Crystals that contain tungsten, calculated band gaps

The table lists band gaps for 11 crystals that contain tungsten, calculated with PBE+U in VASP. The underlying structures come from a prior relaxation with PBEsol. The mean atomic mass is derived from the formula rather than computed.

| crystal | structure | band gap (eV) | mean atomic mass (u) |
|---|---|---|---|
| VW3O8 | Cm | 0.0 | 61 |
| Ti2VWO8 | Cm | 0.0 | 38 |
| KEuHfWO6 | F-43m | 0.0 | 65 |
| W3MoS12 | P4 | 0.9 | 65 |
| W2MoO9 | Cmmm | 0.5 | 51 |
| W3MoO12 | P4 | 1.0 | 52 |
| TiNbW2O8 | Pmmm | 0.0 | 53 |
| HfWO5 | Pmc2_1 | 0.8 | 63 |
| Hf2WMoO10 | Pm | 0.6 | 57 |
| TiNbVWO8 | Pmmm | 0.0 | 42 |
| W3MoSe12 | P4 | 0.4 | 100 |

Replacing one element by the next in its group lowers the band gap each time: W3MoO12 1.0 eV, W3MoS12 0.9 eV, W3MoSe12 0.4 eV. Across these crystals, the band gap gives no clear indication of the mean atomic mass. Of the crystals listed, 5 contain molybdenum. Their mean band gap is 0.7 eV, compared with 0.1 eV for the others.